The workflow computed band gaps for 16 crystals of space group R3m that contain phosphorus. It used r2SCAN+rVV10 as the method and VASP as the program. The results are collected in the following table. Structure relaxation was done in a separate step with PBE. The chemical formula alone gives the mean atomic mass. It is listed for reference, not as a calculated result.

```
crystal     band gap (eV)  mean atomic mass (u)
Ga3B2P5              0.92                    39
SnPbBiP              0.00                   141
In2SbP               0.00                    96
MgRuP2               0.00                    47
Ga5As3P2             1.03                    64
AlInSbP              0.00                    74
VWPC                 0.00                    69
In2AsP               0.25                    84
Al4InAs2P3           1.59                    47
AlIn3AsP3            1.20                    67
Al2SbP               0.74                    52
Ga3Sb2P5             0.34                    61
Al2Ga3P5             1.87                    42
In2BiP               0.00                   117
In5As3P2             0.15                    86
Al5As3P2             1.69                    42
```

As a rule, the mean atomic mass is lower in crystals whose band gap is larger. In2AsP and MgRuP2 are an example of an exception. Although the band gap of In2AsP is larger, at 0.25 eV against 0.00 eV, its mean atomic mass is higher, at 84 u against 47 u.

Going down the group in the series Al5As3P2 1.69 eV, Ga5As3P2 1.03 eV, In5As3P2 0.15 eV, the band gap decreases at every step. The mean band gap is 1.18 eV for the 6 crystals that contain aluminium and 0.27 eV for all others.